Using PET-OMAD-S in UPET, we obtained the Poisson's ratio and transverse speed of sound of 19 crystals of three elements. The table shows them. The mean atomic mass comes from the chemical formula, not from the calculations.

```
crystal   structure  Poisson's ratio  mean atomic mass (u)  transverse speed of sound (km/s)
Cs2BrCl     Heusler            0.273                 95.29                               1.4
Pd4TeSe7       P3m1            0.365                 92.17                               1.6
Ca3Tl2Cd      P-3m1            0.248                106.90                               1.8
ScSbS2         C2/c            0.390                 57.71                               1.9
Ca3TlCd2      P-3m1            0.247                 91.57                               2.0
CaAgGe        P-62m            0.309                 73.53                               2.2
Ba2SnS3       P-3m1            0.292                 81.59                               2.3
TiTaRe2        Pmmm            0.341                150.31                               2.3
HfSiC2         P3m1            0.352                 57.65                               2.7
YAlN2          Ima2            0.394                 35.98                               2.7
MgZn3O4          Cm            0.365                 35.56                               2.8
Na8SO3        Pm-3m            0.259                 22.00                               3.3
Ru3WO8         C2/m            0.328                 51.25                               3.6
TaMoC2         Imm2            0.254                 75.23                               3.9
Sc3C2I        P-3m1            0.197                 47.63                               3.9
SnSiO4     I4_1/amd            0.305                 35.13                               4.1
ScBN2        Pna2_1            0.344                 20.95                               4.3
TiNbC2         P2/m            0.247                 41.20                               4.9
Li6H5F         C2/m            0.149                  5.47                               6.2
```

Crystals with a higher transverse speed of sound tend to have a lower mean atomic mass. Compare TaMoC2 with YAlN2. The transverse speed of sound of TaMoC2 is higher, at 3.9 km/s against 2.7 km/s. But its mean atomic mass is higher, at 75.23 u against 35.98 u. The transverse speed of sound is highest for Li6H5F, at 6.2 km/s, and lowest for Cs2BrCl, at 1.4 km/s.